For 11 crystals of space group Pm-3m that contain carbon, the Young's modulus and formation energy were calculated with MACE-MPA-0 using MACE 0.3.16 and are given below.

| crystal | Young's modulus (GPa) | formation energy (eV/atom) |
|---|---|---|
| TiTa3C4 | 551.7 | -0.7488 |
| Hf3TaC4 | 540.0 | -0.9547 |
| Ti3TaC4 | 530.2 | -0.8639 |
| Hf3WC4 | 525.1 | -0.7224 |
| Zr3TaC4 | 506.8 | -0.8280 |
| Ta4Si3C | 257.3 | 0.0178 |
| Co3HgC | 213.4 | 0.2291 |
| MgCo3C | 205.5 | -0.0725 |
| ZnNi3C | 184.8 | -0.0762 |
| HgPd3C | 92.7 | 0.2036 |
| La3InC | 73.1 | -0.3668 |

A general tendency is observed for the formation energy to fall as the Young's modulus rises. The tendency is not followed by Co3HgC and La3InC. Although the Young's modulus of Co3HgC is higher (213.4 GPa against 73.1 GPa), its formation energy is higher than that of La3InC (0.2291 eV/atom against -0.3668 eV/atom). A mean formation energy of -0.6755 eV/atom is found for the 5 crystals that contain tantalum. The others average -0.1342 eV/atom. No steady trend in the formation energy is seen along the series Ti3TaC4 -0.8639 eV/atom, Zr3TaC4 -0.8280 eV/atom, Hf3TaC4 -0.9547 eV/atom, in which a single element moves down its group.